Computed bulk modulus, formation energy, band gap and shear modulus across crystals of two elements

Using the unnamed code with PBE+D3(BJ), we calculated the bulk modulus, formation energy, band gap and shear modulus of 7 crystals of two elements. The results are tabulated here.

```
crystal  structure  bulk modulus (GPa)  formation energy (eV/atom)  band gap (eV)  shear modulus (GPa)
TiCl4         P2/c                12.3                     -1.6758          2.418                 6.86
PbO         P4/nmm                29.2                     -1.1229          1.266                11.72
InSe     rock salt                56.0                     -0.4544          0.000                16.96
RuSe2    CdI2 type                69.3                     -0.1622          0.000                17.93
ZrTe2         Pa-3                68.8                     -0.5917          0.000                20.04
V2O5           P-1                58.9                     -2.2249          1.926                26.35
HfSe2       P2_1/c                63.1                     -1.2193          0.522                38.24
```

- Across the set, shear modulus spans 6.86 GPa (TiCl4) to 38.24 GPa (HfSe2).
- In general, shear modulus and bulk modulus rise together in this set.
- Compared with RuSe2, V2O5 has a higher shear modulus (26.35 GPa versus 17.93 GPa) and yet a lower bulk modulus (58.9 GPa versus 69.3 GPa).

Compared with measurements, PBE+D3(BJ) usually gives band gaps that are too small.